Below are the outward shift of the neighbours and maximum shift of a host atom of 9 oxygen vacancies. All values were calculated with MACE-MPA-0, using MACE 0.3.16.

\begin{tabular}{lrrrr}
\hline
crystal & crystal structure & defect & mean outward shift of neighbours (Å) & max. shift of a host atom (Å) \\
\hline
Ti3GeO8 & Pm & O vacancy (site 4 of 8), cell of 23 atoms & 0.14 & 1.403 \\
BaSrTi2O6 & P4mm & O vacancy (site 3 of 4), cell of 29 atoms & 0.16 & 0.186 \\
Fe4O3F5 & Amm2 & O vacancy (site 2 of 3), cell of 23 atoms & 0.29 & 0.415 \\
Hf3WO8 & Amm2 & O vacancy (site 6 of 6), cell of 23 atoms & -0.07 & 0.650 \\
LuScTa2O8 & C2 & O vacancy (site 1 of 4), cell of 23 atoms & 0.04 & 0.282 \\
Ba2LaCu3O7 & Pmmm & O vacancy (site 4 of 4), cell of 25 atoms & 0.10 & 0.161 \\
BeTeO4 & I-4 & O vacancy, cell of 29 atoms & 0.17 & 0.553 \\
MgZn3O4 & R3m & O vacancy (site 1 of 4), cell of 31 atoms & -0.22 & 0.292 \\
TiGeO4 & Cmmm & O vacancy (next to 2 Ge and 1 Ti), cell of 23 atoms & 0.14 & 0.294 \\
\hline
\end{tabular}

In the table, the O vacancy in Ti3GeO8 has the largest maximum shift of a host atom, at 1.403 Å, and the O vacancy in Ba2LaCu3O7 has the smallest maximum shift of a host atom, at 0.161 Å. For these crystals, the maximum shift of a host atom gives no clear indication of the outward shift of the neighbours. The O vacancy in MgZn3O4 and the O vacancy in TiGeO4 have nearly the same maximum shift of a host atom (0.292 Å and 0.294 Å) but clearly different values of outward shift of the neighbours (-0.22 Å and 0.14 Å).